Using ABINIT with PBEsol, I obtained the formation energy and band gap of 15 crystals of space group P3m1 that contain nitrogen, listed in the table below. Note on the mean atomic mass: it follows from the formula and does not depend on the calculations.

```json
[
  {"crystal": "Ga3SbPN", "formation energy (eV/atom)": -0.021, "band gap (eV)": 0.00, "mean atomic mass (u)": 62.65},
  {"crystal": "In3P2N", "formation energy (eV/atom)": 0.010, "band gap (eV)": 0.00, "mean atomic mass (u)": 70.07},
  {"crystal": "In4AsN3", "formation energy (eV/atom)": 0.080, "band gap (eV)": 0.00, "mean atomic mass (u)": 72.03},
  {"crystal": "TiVMoN3", "formation energy (eV/atom)": -1.185, "band gap (eV)": 0.00, "mean atomic mass (u)": 39.46},
  {"crystal": "GaIn5N6", "formation energy (eV/atom)": -0.083, "band gap (eV)": 0.00, "mean atomic mass (u)": 60.66},
  {"crystal": "Al2GaPN2", "formation energy (eV/atom)": -0.633, "band gap (eV)": 0.00, "mean atomic mass (u)": 30.45},
  {"crystal": "GaIn2N3", "formation energy (eV/atom)": -0.149, "band gap (eV)": 0.00, "mean atomic mass (u)": 56.90},
  {"crystal": "Y3ScIn4B4N12", "formation energy (eV/atom)": -0.498, "band gap (eV)": 0.31, "mean atomic mass (u)": 40.93},
  {"crystal": "InBN2", "formation energy (eV/atom)": 0.038, "band gap (eV)": 0.82, "mean atomic mass (u)": 38.41},
  {"crystal": "Sc2GaInN4", "formation energy (eV/atom)": -1.013, "band gap (eV)": 1.52, "mean atomic mass (u)": 41.31},
  {"crystal": "GaB2N3", "formation energy (eV/atom)": -0.739, "band gap (eV)": 2.25, "mean atomic mass (u)": 22.23},
  {"crystal": "YAl5N6", "formation energy (eV/atom)": -1.406, "band gap (eV)": 2.54, "mean atomic mass (u)": 25.65},
  {"crystal": "GaBN2", "formation energy (eV/atom)": -0.594, "band gap (eV)": 3.32, "mean atomic mass (u)": 27.14},
  {"crystal": "Al2GaBN4", "formation energy (eV/atom)": -0.998, "band gap (eV)": 3.43, "mean atomic mass (u)": 23.82},
  {"crystal": "AlBN2", "formation energy (eV/atom)": -1.072, "band gap (eV)": 4.00, "mean atomic mass (u)": 16.45}
]
```

In4AsN3 has the highest formation energy in the table, at 0.080 eV/atom, while the lowest formation energy, -1.406 eV/atom, belongs to YAl5N6. The formation energy and the mean atomic mass mostly rise together in this table: a higher formation energy usually goes with a higher mean atomic mass.

The tendency does not hold for InBN2 and GaIn2N3. The formation energy of InBN2 is higher (0.038 eV/atom, against -0.149 eV/atom for GaIn2N3). Its mean atomic mass is lower (38.41 u, against 56.90 u). The formation energy rises steadily as one element is replaced by the next heavier member of its group (AlBN2 -1.072 eV/atom, GaBN2 -0.594 eV/atom, InBN2 0.038 eV/atom).